The surface energy and mean nearest-neighbour distance of 8 films with (110) faces were calculated with PBEsol, using the unnamed plane-wave code, and are collected in the table.

```
crystal        crystal structure    film  surface energy (J/m²)  mean nearest-neighbour distance (Å)
TiAlCu2(110)             Heusler   8.4 Å                   2.00                               2.5443
Al2CoIr(110)             Heusler  12.4 Å                   2.19                               2.4809
Fe5CoNi4(110)               P2/m   6.4 Å                   2.87                               2.3929
TiSiGe(110)                 Fdd2   4.2 Å                   1.56                               2.5268
TaCrO4(110)               I4_1md   9.3 Å                   1.32                               1.8959
SiO2(110)                 rutile  14.8 Å                   1.36                               1.7407
TiTaSi4(110)                F222   4.1 Å                   2.20                               2.5021
ZrN(110)               rock salt  19.3 Å                   2.89                               2.2306
```

In this set, mean nearest-neighbour distance and surface energy do not appear to be related in any clear way. With 2.5443 Å, TiAlCu2(110) shows the largest mean nearest-neighbour distance of the crystals listed, whereas SiO2(110) shows the smallest mean nearest-neighbour distance, 1.7407 Å.